The table lists the distance to the site's neighbours and change in volume per atom of 13 point defects in crystals that contain aluminium. All values were calculated with HSE12s in the unnamed plane-wave code.

| crystal | crystal structure | defect | mean distance to neighbours (Å) | change in volume (%) |
|---|---|---|---|---|
| Nb2AlC | P6_3/mmc | 25% Cd | 3.099 | 2.78 |
| Ti4AlRu5 | P4/mmm | 12.5% Hf | 2.847 | 1.94 |
| TiAlCu2 | Heusler | Zr-doped, cell of 32 atoms | 2.697 | 1.52 |
| AlCuPt2 | P4/mmm | Au-doped, cell of 32 atoms | 2.761 | 1.47 |
| AlRu | CsCl type | 6.25% Sb | 2.591 | 1.39 |
| Al2Pt | antifluorite | Zn-doped, cell of 24 atoms | 2.618 | 0.51 |
| AlN | wurtzite | Ni-doped, cell of 72 atoms | 1.922 | 0.19 |
| Al3Cu2 | P-3m1 | Si-doped, cell of 30 atoms | 2.490 | 0.18 |
| Sr3NbAl2O9 | P-3m1 | 11.1% La | 2.678 | −0.03 |
| NbAlRu2 | Heusler | Si-doped, cell of 32 atoms | 2.618 | −0.64 |
| TaAlCo2 | Heusler | Ni-doped, cell of 32 atoms | 2.613 | −0.80 |
| AlPd | CsCl type | Ni-doped, cell of 32 atoms | 2.558 | −1.04 |
| Al3InBAs5 | R3m | Ga-doped, cell of 40 atoms | 2.416 | −1.16 |

The change in volume per atom of Nb2AlC with 25% Cd is 2.78 %, the largest in the table. The change in volume per atom of Ga-doped Al3InBAs5 is −1.16 %, the smallest. The distance to the site's neighbours and the change in volume per atom tend to rise together. Where the distance to the site's neighbours is larger, the change in volume per atom is mostly larger too. The tendency fails for Sr3NbAl2O9 with 11.1% La and AlRu with 6.25% Sb. Of the two, Sr3NbAl2O9 with 11.1% La has the larger distance to the site's neighbours, with 2.678 Å against 2.591 Å. But the change in volume per atom of Sr3NbAl2O9 with 11.1% La is smaller: −0.03 % against 1.39 %. The tendency also fails for Ni-doped TaAlCo2 and Ni-doped AlN. Of the two, Ni-doped TaAlCo2 has the larger distance to the site's neighbours, 2.613 Å against 1.922 Å. Even so, its change in volume per atom of −0.80 % is smaller than the value of 0.19 % for Ni-doped AlN. Compare AlRu with 6.25% Sb with Ni-doped AlPd. Their values of distance to the site's neighbours are close, at 2.591 Å and 2.558 Å. Their values of change in volume per atom are not: 1.39 % and −1.04 %.